Calculated densities of states near the Fermi level for crystals that contain silver

I ran WC calculations in FLEUR MaX-R8.1 for 8 crystals that contain silver, and the table gives their densities of states near the Fermi level. The geometries come from a prior relaxation carried out with r2SCAN. The mean atomic mass in the table is not a result of the calculations. It follows from the formula of each crystal.

```
crystal     structure  DOS within 0.2 eV of the Fermi level (states/eV per atom)  mean atomic mass (u)
MgAg        CsCl type                                                       0.28                  66.1
Ti2CuAg          P3m1                                                       0.85                  66.8
Cu4AgSn         F-43m                                                       0.39                  80.1
Zn3Ag3Ge2        Pmm2                                                       0.33                  83.1
MnAg3      Cu3Au type                                                       0.59                  94.6
Ag5Sn             R32                                                       0.28                 109.7
InAg6Sn         Fm-3m                                                       0.31                 110.1
Ag2PdSn            Pm                                                       0.37                 110.2
```

A pair with almost equal mean atomic mass is MgAg and Ti2CuAg, at 66.1 u and 66.8 u. Their density of states near the Fermi level differs clearly, at 0.28 states/eV per atom and 0.85 states/eV per atom. Across the table, the mean atomic mass and the density of states near the Fermi level vary without a clear pattern between them. Averaged over the 4 crystals that contain tin, the density of states near the Fermi level is 0.34 states/eV per atom. For the rest it is 0.51 states/eV per atom.